**Table of net spin moments per atom for crystals of space group Pmmm that contain platinum**

Using FLEUR with LDA (VWN), net spin moments per atom were computed for 10 crystals of space group Pmmm that contain platinum, and these values make up the table below. Before these calculations, all structures were relaxed with a different method, PBEsol. Mean atomic masses need no calculation of this kind, since they follow from the formula.

| crystal | mean atomic mass (u) | net moment per atom (μB) |
|---|---|---|
| Mn2NiPt | 90.9 | 2.116 |
| Fe2NiPt | 91.4 | 1.576 |
| FeNi2Pt | 92.1 | 1.047 |
| FeCoNiPt | 92.1 | 1.355 |
| Co2NiPt | 92.9 | 1.119 |
| Mn2GaPt | 93.7 | 0.000 |
| FeNiPdPt | 104.0 | 1.142 |
| CoAgPtRu | 115.7 | 0.694 |
| CoNiPt2 | 126.9 | 0.771 |
| FePdPt2 | 138.1 | 0.000 |

If the rows are compared pairwise, the one with the larger net spin moment per atom usually has the lower mean atomic mass. Against the tendency, CoNiPt2 combines a larger net spin moment per atom than Mn2GaPt (0.771 μB against 0.000 μB) with a mean atomic mass that is higher (126.9 u against 93.7 u). Splitting the table helps. For the 7 crystals that contain nickel, the mean net spin moment per atom is 1.304 μB, and for the remaining ones it is 0.231 μB.